For 19 crystals that contain yttrium, the effective electron mass and minimum direct gap were calculated with LDA, using FLEUR. The values are collected below. These values rest on structures relaxed earlier with PBEsol. Unlike the other columns, the mean atomic mass comes from the formula, not from the calculations.

```
crystal   structure  electron mass (mₑ)  mean atomic mass (u)  minimum direct gap (eV)
YInN2          P3m1               0.120                  57.9                      0.7
YGa2N3         Immm               0.127                  45.1                      1.0
YGaN2          P3m1               0.144                  46.7                      1.1
YGaInN3        P3m1               0.152                  52.6                      1.4
Y2In3N5        R-3m               0.159                  59.2                      1.4
YAlGa2N4         Pm               0.191                  38.9                      1.8
YGaN2         P-4m2               0.223                  46.7                      1.7
YAl2GaN4      P-42m               0.240                  33.6                      2.6
Y2ScGaN4       R-3m               0.306                  43.6                      1.3
YInN2          R-3m               0.332                  57.9                      1.2
Y2ScInN4        R3m               0.366                  49.2                      1.4
YAlO3          P3m1               0.385                  32.8                      3.1
Y2Se2O         Pnma               0.422                  70.4                      1.6
YAlInN3        P3m1               0.424                  45.5                      1.9
LuYO3          P3m1               0.788                  62.4                      4.3
LuYO3        P2_1/m               0.839                  62.4                      4.3
YScO3          P3m1               0.960                  36.4                      4.0
YAlO3          R-3c               1.053                  32.8                      5.1
LaYAl2O6        R32               1.289                  37.8                      4.5
```

Crystals with a larger minimum direct gap mostly have a larger effective electron mass as well, though not in every case. YAlGa2N4 and YInN2 (R-3m) go the other way. Although the minimum direct gap of YAlGa2N4 is larger (1.8 eV versus 1.2 eV), its effective electron mass of 0.191 mₑ is smaller than the 0.332 mₑ found for YInN2 (R-3m). No crystal here has a minimum direct gap above that of YAlO3 (R-3c), which is 5.1 eV, and none has one below that of YInN2 (P3m1), which is 0.7 eV. Taking only the 7 crystals that contain oxygen, the mean minimum direct gap comes to 3.8 eV, against 1.5 eV for the remaining ones.